This page collects calculated effective hole mass and effective electron mass for 10 crystals that contain titanium. The calculations used PBE as implemented in CP2K. The geometries used here were relaxed with PBEsol in a separate step. The column for mean atomic mass is taken from the formula of each crystal rather than calculated.

```
crystal            hole mass (mₑ)  mean atomic mass (u)  electron mass (mₑ)
ZrTiN2O (Cm)                0.862                  36.6                 1.2
Ba2HfTiO6 (Fm-3m)           1.107                  59.7                 0.6
Ba2TiPbO6 (Amm2)            1.265                  62.6                 0.5
HfTi3O8 (Cm)                1.376                  37.5                 0.7
Sr3Zr2TiO9 (Cmmm)           1.412                  42.5                 0.7
KTiCuN2 (P-4m2)             1.467                  35.7                 0.9
TiSiGeSnO8 (Imm2)           1.653                  32.9                 1.4
Ti3Si3N8 (P-6)              1.795                  24.3                 1.2
TiSiO4 (Cmmm)               1.814                  23.3                 0.8
ZrTiO4 (C2/m)               2.673                  33.8                 1.8
```

Crystals with a higher mean atomic mass mostly have a smaller effective electron mass. ZrTiO4 goes against this tendency. Its mean atomic mass is higher than that of TiSiO4 (33.8 u against 23.3 u), yet its effective electron mass is larger (1.8 mₑ against 0.8 mₑ). Across the table the effective electron mass ranges from 0.5 mₑ for Ba2TiPbO6 to 1.8 mₑ for ZrTiO4. Among the 3 crystals that contain zirconium, the effective electron mass averages 1.2 mₑ. The other crystals average 0.9 mₑ.